## Calculated volume per atom, formation energy and density of crystals of three elements

I run SevenNet-0+D3(BJ) calculations in SevenNet for 9 crystals of three elements, and the table shows the resulting volume per atom, formation energy and density. The column with the mean atomic mass needs no calculation beyond the formula.

| crystal | volume per atom (Å³) | mean atomic mass (u) | formation energy (eV/atom) | density (g/cm³) |
|---|---|---|---|---|
| ZrHfO4 (P2_1) | 11.6 | 55.6 | -3.5527 | 7.9 |
| Sn3PbO4 (Amm2) | 18.0 | 78.4 | -1.3668 | 7.2 |
| ZrHfO4 (P2_1/c) | 12.8 | 55.6 | -3.4981 | 7.2 |
| LiLuF4 (P2/c) | 11.3 | 43.0 | -3.7884 | 6.3 |
| YAlO3 (Imma) | 10.2 | 32.8 | -3.4374 | 5.3 |
| Mg2Cd3O5 (R3m) | 14.7 | 46.6 | -1.6727 | 5.3 |
| ZrSO (P2_13) | 15.6 | 46.4 | -2.5863 | 4.9 |
| Li2Ge2O5 (Ccc2) | 12.7 | 26.6 | -1.9401 | 3.5 |
| KBrO3 (R3m) | 17.3 | 33.4 | -0.8187 | 3.2 |

LiLuF4 has the lowest formation energy, -3.7884 eV/atom, and KBrO3 the highest, -0.8187 eV/atom. On the whole, the volume per atom rises with the formation energy: where the formation energy is higher, the volume per atom tends to be larger too. Against this tendency, YAlO3 has a higher formation energy than ZrHfO4 (P2_1) (-3.4374 eV/atom against -3.5527 eV/atom) and yet a smaller volume per atom (10.2 Å³ against 11.6 Å³).